The following table holds the mean nearest-neighbour distance and formation energy of 9 crystals of space group C2/m that contain oxygen. Each value was obtained from a PBE+D3 calculation in SIESTA.

```
crystal       mean nearest-neighbour distance (Å)  formation energy (eV/atom)
La2AlGaO6                                  2.0244                      -3.110
MgZn2CdSi2O8                               1.8176                      -2.107
Al2Ga2SiO8                                 1.8334                      -2.587
Li3AlGa2O6                                 1.8965                      -2.182
In2Ag3BiO6                                 2.1474                      -1.051
Al2In2SiO8                                 1.8820                      -2.337
Na2CO3                                     1.6796                      -1.856
ZnSnO3                                     1.9863                      -1.562
LuInO3                                     2.1457                      -2.640
```

Among these crystals, In2Ag3BiO6 reaches the highest formation energy. The crystal with the lowest formation energy is La2AlGaO6. Sorting the crystals by formation energy leaves their mean nearest-neighbour distances without a recognizable pattern. A mean formation energy of -2.554 eV/atom holds for the 4 crystals that contain aluminium. The rest have a mean of -1.843 eV/atom.